Computed density of states near the Fermi level and surface energy of selected films with (100) faces

Listed below are the density of states near the Fermi level and surface energy of 11 films with (100) faces. All values were obtained from PBEsol calculations in SIESTA 5.4.2.

```
crystal,crystal structure,film,DOS within 0.2 eV of the Fermi level (states/eV per atom),surface energy (J/m²)
TaWMo(100),Fmm2,6.4 Å,1.3,4.076
ZrTa2C3(100),P2_1/m,11.1 Å,0.3,3.576
NbNi3(100),Pmmn,8.4 Å,0.7,2.691
Al4Ni3Pt(100),Cmmm,5.8 Å,0.5,2.467
TiVSi2(100),Immm,3.4 Å,1.0,2.186
CoCuSi2(100),Pmn2_1,10.2 Å,0.5,2.167
NiPtSi2(100),Pmn2_1,5.2 Å,0.4,2.021
La2CdRh2(100),P4/mbm,11.4 Å,0.6,1.288
VGeO4(100),Cmmm,12.7 Å,0.3,0.829
SrCuPbO3(100),Imm2,7.0 Å,0.1,0.801
Ge3C(100),P-4m2,16.3 Å,0.1,0.660
```

With 4.076 J/m², the surface energy of TaWMo(100) is the highest in the set. With 0.660 J/m², that of Ge3C(100) is the lowest. A higher surface energy is mostly accompanied by a higher density of states near the Fermi level in this table. ZrTa2C3(100) and La2CdRh2(100) do not follow this trend. ZrTa2C3(100) has the higher surface energy (3.576 J/m² against 1.288 J/m²), but its density of states near the Fermi level is lower (0.3 states/eV per atom against 0.6 states/eV per atom).